Results for crystals of space group Cmcm: volume per atom and density

For 18 crystals of space group Cmcm, the volume per atom and density were calculated with PET-OMAD-S using UPET. The results are tabulated below. The column for mean atomic mass came from the chemical formula alone, not from any calculation.

```
crystal	mean atomic mass (u)	volume per atom (Å³)	density (g/cm³)
Sn	118.71	37.6	5.2
K2AuP	76.53	27.2	4.7
NaHg	111.79	24.6	7.6
HfPb2	197.63	24.5	13.4
Na2AuP	68.48	21.1	5.4
NaAgS	54.31	20.6	4.4
Li2AuP	60.46	16.1	6.2
Al6Re	49.73	16.0	5.1
Pt3Ge2	146.10	15.9	15.2
Pt	195.08	15.1	21.4
MnAl6	30.98	15.0	3.4
TaInO4	59.96	14.8	6.7
Ag2SiO3	48.64	14.2	5.7
CrAg2O4	47.39	13.4	5.9
ScVO4	26.65	12.9	3.4
Ta3N5	76.61	12.7	10.0
MgCrO4	23.38	12.1	3.2
MgTi2O5	25.00	11.3	3.7
```

The volume per atom ranged from 11.3 Å³ for MgTi2O5 up to 37.6 Å³ for Sn. A larger volume per atom tended to go with a higher mean atomic mass in this table. Al6Re and Ta3N5 were one exception. Although Al6Re had the larger volume per atom (16.0 Å³, against 12.7 Å³ for Ta3N5), its mean atomic mass of 49.73 u was lower than the 76.61 u of Ta3N5. The mean atomic mass of Pt (195.08 u) differed clearly from that of MnAl6 (30.98 u), even though their volume per atom was nearly equal (15.1 Å³ and 15.0 Å³). Averaged over the 6 crystals that contain oxygen, the volume per atom was 13.1 Å³, against 20.5 Å³ for the rest.